**Crystals of space group P4/nmm, mean nearest-neighbour distance, Debye temperature and elastic constant C13**

The following 10 crystals of space group P4/nmm are listed with their mean nearest-neighbour distance, Debye temperature and elastic constant C13, as calculated in UPET with PET-OMAD-S.

| crystal | mean nearest-neighbour distance (Å) | elastic Debye temperature (K) | C13 (GPa) |
|---|---|---|---|
| CsLiTe | 3.154 | 137.94 | 10.31 |
| KMgP | 2.878 | 349.90 | 17.46 |
| HfAg | 2.855 | 259.78 | 95.21 |
| KLiSe | 2.849 | 263.91 | 16.54 |
| PbBrF | 2.749 | 174.32 | 35.61 |
| AgMo | 2.663 | 281.74 | 138.18 |
| HfGeS | 2.625 | 367.23 | 72.91 |
| Cu2Sb | 2.566 | 267.64 | 81.33 |
| LiBeAs | 2.418 | 431.17 | 18.53 |
| WO3 | 1.834 | 509.61 | 92.58 |

As a tendency, mean nearest-neighbour distance is smaller in crystals whose Debye temperature is higher. KMgP and PbBrF depart from this. The Debye temperature of KMgP is higher (349.90 K against 174.32 K), but its mean nearest-neighbour distance is larger (2.878 Å against 2.749 Å). Mean nearest-neighbour distance: maximum 3.154 Å (CsLiTe), minimum 1.834 Å (WO3).